**Computed formation energy and volume per atom of crystals of space group P4/mmm**

For 9 crystals of space group P4/mmm, the formation energy and volume per atom were calculated with MACE-MPA-0 using MACE, and the results are collected in the table.

| crystal | formation energy (eV/atom) | volume per atom (Å³) |
|---|---|---|
| CoMo | 0.1352 | 13.36 |
| Ta2W | -0.0708 | 17.51 |
| Al2CoCu | -0.4175 | 12.27 |
| TaAlPt2 | -0.8140 | 15.25 |
| Cs2AuAsI6 | -0.8587 | 42.80 |
| CsBaI2Cl | -2.0026 | 56.87 |
| ScTaSn2O6 | -2.3900 | 13.76 |
| Ta3NbO8 | -2.5212 | 10.55 |
| LaLuSc2O6 | -3.2801 | 13.10 |

Of the crystals in the table, CoMo had the highest formation energy, at 0.1352 eV/atom, and LaLuSc2O6 the lowest formation energy, at -3.2801 eV/atom. No clear connection between the volume per atom and the formation energy was found in this set. With a volume per atom of 13.36 Å³ for CoMo and 13.10 Å³ for LaLuSc2O6, the two crystals were close in volume per atom, yet their formation energy came out clearly apart, at 0.1352 eV/atom and -3.2801 eV/atom. We compared the 3 crystals that contain oxygen with the rest: their mean formation energy was -2.7304 eV/atom, compared with -0.6714 eV/atom for the others.